This page collects 6 sheets that contain tellurium together with their minimum direct gap and effective electron mass, which we calculated with GLLB-SC using GPAW 26.7.0. Structure relaxation was done separately with rev-vdW-DF2 before the calculations shown here.

| crystal | form | minimum direct gap (eV) | electron mass (mₑ) |
|---|---|---|---|
| MoTeSe | 3 layers | 1.5 | 0.617 |
| W2Te3Se | 2 layers | 1.5 | 0.544 |
| MoTe2 | 4 layers | 1.4 | 0.515 |
| Ge4TeSeS2 | 2 layers | 1.6 | 0.215 |
| Sn2BiSb3Te8 | single layer | 1.3 | 0.119 |
| GeSnBi4Te8 | single layer | 1.6 | 0.121 |

MoTeSe shows the largest effective electron mass in this set, 0.617 mₑ, and Sn2BiSb3Te8 the smallest, 0.119 mₑ. We could not find any clear connection between the minimum direct gap and the effective electron mass in these crystals. The 3 crystals that contain selenium have a mean effective electron mass of 0.459 mₑ, while the others average 0.252 mₑ.